For this table we took 8 crystals that contain chlorine and ran PBEsol calculations in FLEUR to get their effective electron mass, band gap and effective hole mass. Mean atomic mass was taken straight from the formula rather than from the calculations.

| crystal | structure | electron mass (mₑ) | mean atomic mass (u) | band gap (eV) | hole mass (mₑ) |
|---|---|---|---|---|---|
| Cs2YAgCl6 | P4/mmm | 0.692 | 67.5 | 0.4 | 0.5 |
| InCl | Cmcm | 0.225 | 75.1 | 0.7 | 0.3 |
| KCl | rock salt | 0.438 | 37.3 | 5.1 | 1.6 |
| Na3BrCl2 | P-6m2 | 0.372 | 36.6 | 3.8 | 1.1 |
| Sr2PCl | R-3m | 0.445 | 60.4 | 1.3 | 0.7 |
| Cs2TlBiCl6 | Fm-3m | 0.272 | 89.2 | 1.7 | 0.2 |
| Sr2H2BrCl | P4mm | 0.523 | 48.8 | 3.7 | 0.8 |
| LiCl | rock salt | 0.463 | 21.2 | 6.3 | 1.1 |

Looking down the band gap column, LiCl came out on top with 6.3 eV, while Cs2YAgCl6 was at the other end with 0.4 eV. Crystals whose band gap was larger usually had a mean atomic mass that was lower, with some exceptions. Cs2TlBiCl6 and Cs2YAgCl6 were among the cases that broke the trend. With 1.7 eV, Cs2TlBiCl6 had a band gap that was larger than the 0.4 eV of Cs2YAgCl6, and still its mean atomic mass of 89.2 u was higher than the 67.5 u of Cs2YAgCl6.